Using Quantum ESPRESSO 7.5 at the rev-vdW-DF2 level, we calculated the Fermi velocity and density of states near the Fermi level of 11 crystals that contain silicon. The results are tabulated below. The calculations do not produce the mean atomic mass, which is determined by the formula of each crystal.

\begin{tabular}{lrrr}
\hline
crystal & mean Fermi velocity (×10⁵ m/s) & mean atomic mass (u) & DOS within 0.2 eV of the Fermi level (states/eV per atom) \\
\hline
InCuSi (I4mm) & 10.29 & 69 & 0.41 \\
SiGe2C (R3m) & 7.27 & 46 & 0.30 \\
SiSn2C (R3m) & 6.95 & 69 & 0.41 \\
SiPbBi2 (R3m) & 6.63 & 163 & 0.48 \\
BeSiP2 (P-6m2) & 6.43 & 25 & 0.46 \\
BaSiN2 (P-6m2) & 5.70 & 48 & 0.43 \\
SiTe2 (CdI2 type) & 5.01 & 94 & 0.49 \\
HfSiC2 (P-6m2) & 4.76 & 58 & 0.19 \\
SiPbN2 (P-6m2) & 4.41 & 66 & 0.61 \\
VGaSi2 (R3m) & 4.22 & 44 & 0.86 \\
NbSiSnC (Pmm2) & 3.27 & 63 & 0.63 \\
\hline
\end{tabular}

The density of states near the Fermi level and the Fermi velocity broadly move in opposite directions: crystals with a higher density of states near the Fermi level mostly show a lower Fermi velocity. The tendency does not hold for SiPbBi2 and HfSiC2. The density of states near the Fermi level is 0.48 states/eV per atom for SiPbBi2 and 0.19 states/eV per atom for HfSiC2, while the Fermi velocity is 6.63 ×10⁵ m/s and 4.76 ×10⁵ m/s respectively, so the Fermi velocity of SiPbBi2 is higher. The highest Fermi velocity in the table belongs to InCuSi, at 10.29 ×10⁵ m/s, and the lowest to NbSiSnC, at 3.27 ×10⁵ m/s.